This table holds the surface energy and mean nearest-neighbour distance of 9 films that contain gold. All values were computed in LAMMPS at the EAM level.

```
crystal        crystal structure    film  surface energy (J/m²)  mean nearest-neighbour distance (Å)
AuPd(11-20)                 R-3m   8.4 Å                   1.43                               2.7014
CuAu(110)                 P4/mmm   6.1 Å                   1.41                               2.6260
AgAu(11-20)              WC type  10.1 Å                   1.12                               2.7570
AlAu4(10-11)                R-3m   5.1 Å                   1.01                               2.7074
TiAu3(100)                I4/mmm   8.5 Å                   1.08                               2.8250
AuPt(10-10)                 R-3m   4.1 Å                   1.60                               2.6603
AgAu3Pd2(100)               C2/m   6.9 Å                   1.10                               2.7594
AgAu2Pt3(010)               Amm2   8.3 Å                   1.66                               2.6569
AgAu4(10-11)                R-3m   5.0 Å                   1.04                               2.7062
```

The largest mean nearest-neighbour distance in the set belongs to TiAu3(100) at 2.8250 Å, the smallest to CuAu(110) at 2.6260 Å. Crystals with a larger mean nearest-neighbour distance mostly have a lower surface energy, though not in every case. This does not hold for AgAu(11-20) against AgAu4(10-11). With 2.7570 Å its mean nearest-neighbour distance is larger than the 2.7062 Å of AgAu4(10-11), but its surface energy is higher: 1.12 J/m² compared with 1.04 J/m². The same holds for TiAu3(100) against AlAu4(10-11). With 2.8250 Å, the mean nearest-neighbour distance of TiAu3(100) is larger than that of AlAu4(10-11) (2.7074 Å), and still the surface energy of TiAu3(100), 1.08 J/m², is higher than that of AlAu4(10-11), 1.01 J/m². Compare AuPd(11-20) and AgAu4(10-11). Their mean nearest-neighbour distances nearly match (2.7014 Å against 2.7062 Å), while their surface energies are clearly apart (1.43 J/m² against 1.04 J/m²).